# Distance to the site's neighbours and change in volume per atom of point defects in crystals that contain oxygen

We start from a table of 13 point defects in crystals that contain oxygen. The columns give the distance to the site's neighbours and change in volume per atom, which were obtained from PBE calculations run in VASP.

```
crystal   crystal structure                      defect  mean distance to neighbours (Å)  change in volume (%)
LuY2ScO6               P3m1  Cl-doped, cell of 30 atoms                           2.8390                  12.4
BaCaW2O8                I-4  Cl-doped, cell of 24 atoms                           2.4409                   5.5
CuAgO                  Cmme  Pb-doped, cell of 24 atoms                           2.4647                   3.4
LiInO2             I4_1/amd                      25% Zn                           2.1769                   2.8
Al3InO6                  R3  Ge-doped, cell of 40 atoms                           2.1071                   2.4
Si3GeO8                P2/m                     16.7% B                           1.9604                   1.6
YNbO4                  P2/c   N-doped, cell of 24 atoms                           1.9838                   0.7
MgZn5O6               P-3m1                    6.67% Al                           1.9713                   0.6
VInO4                  Cmcm                    16.7% Sn                           2.1941                   0.6
HfO2               P4_2/nmc                     6.25% F                           2.1325                   0.5
CoPdO2                 R-3m                     12.5% N                           1.8881                  −0.3
Ga4GeO8                C2/m  Si-doped, cell of 26 atoms                           1.8518                  −0.6
Ta2O5                  Pmmn                      25% Mo                           1.9926                  −1.1
```

The distance to the site's neighbours ranges from 1.8518 Å for Si-doped Ga4GeO8 up to 2.8390 Å for Cl-doped LuY2ScO6. Now compare change in volume per atom with distance to the site's neighbours. On the whole, the crystals with a larger change in volume per atom are also the ones whose distance to the site's neighbours is larger. Compare Si3GeO8 with 16.7% B and HfO2 with 6.25% F. Si3GeO8 with 16.7% B has the larger change in volume per atom, 1.6 % against 0.5 %. But its distance to the site's neighbours, 1.9604 Å, is smaller than the 2.1325 Å of HfO2 with 6.25% F.